# Volume per atom and formation energy of crystals that contain nickel: calculated values

Below are the volume per atom and formation energy of 16 crystals that contain nickel, all calculated with PBE using VASP 6.6.1.

```
crystal       structure  volume per atom (Å³)  formation energy (eV/atom)
BaNi2SiPb          I4mm                 22.63                       -0.31
Mn2Al4NiHg         Pmmm                 14.35                       -0.15
PrNi4B           P6/mmm                 12.96                       -0.41
ErNiGe             Pnma                 17.35                       -0.81
Tm2Al9Ni3          Cmcm                 15.74                       -0.55
Zr6Al8Ni8Ir7      Fm-3m                 15.20                       -0.63
Dy5Ni2Bi         I4/mcm                 24.97                       -0.47
Tb5Ho3Tl2Ni2      F-43m                 26.16                       -0.31
InNiAu2Sn          P3m1                 20.63                       -0.03
Dy2Ni3Pt2Sn3       Ibam                 19.45                       -0.51
TiZnNiCu           P4mm                 13.51                       -0.22
ErAl4Ni            Cmcm                 17.09                       -0.54
Fe2CoNi2Pt3        Pmm2                 13.12                       -0.17
Zn3Ni9B2C3        P-62m                  9.61                        0.03
HoNi4As2       P4_2/mnm                 14.05                       -0.63
Tm2Ni3Ge5          Ibam                 16.40                       -0.60
```

In this table, the formation energy and the volume per atom show no clear relation. Of the crystals in the table, Tb5Ho3Tl2Ni2 has the largest volume per atom, at 26.16 Å³, and Zn3Ni9B2C3 has the smallest volume per atom, at 9.61 Å³.